For 7 crystals of the WC type that contain nitrogen, the mean nearest-neighbour distance, lattice parameter c and density of states near the Fermi level given in the table were obtained from MS2 calculations performed with GPAW.

| crystal | mean nearest-neighbour distance (Å) | c (Å) | DOS within 0.2 eV of the Fermi level (states/eV per atom) |
|---|---|---|---|
| MoN | 2.17 | 2.8391 | 0.5 |
| TiN | 2.15 | 2.7036 | 0.5 |
| WN | 2.18 | 2.8927 | 0.5 |
| BN | 1.80 | 2.2144 | 0.2 |
| InN | 2.35 | 2.9103 | 0.1 |
| NbN | 2.22 | 2.8655 | 0.1 |
| TaN | 2.22 | 2.8800 | 0.0 |

In general, a larger mean nearest-neighbour distance goes along with a larger lattice parameter c in this set. Not all pairs follow the trend. For NbN, the mean nearest-neighbour distance is larger than for WN (2.22 Å against 2.18 Å), while the lattice parameter c of NbN (2.8655 Å) is smaller than that of WN (2.8927 Å). The largest mean nearest-neighbour distance in the table is found for InN, at 2.35 Å, and the smallest for BN, at 1.80 Å.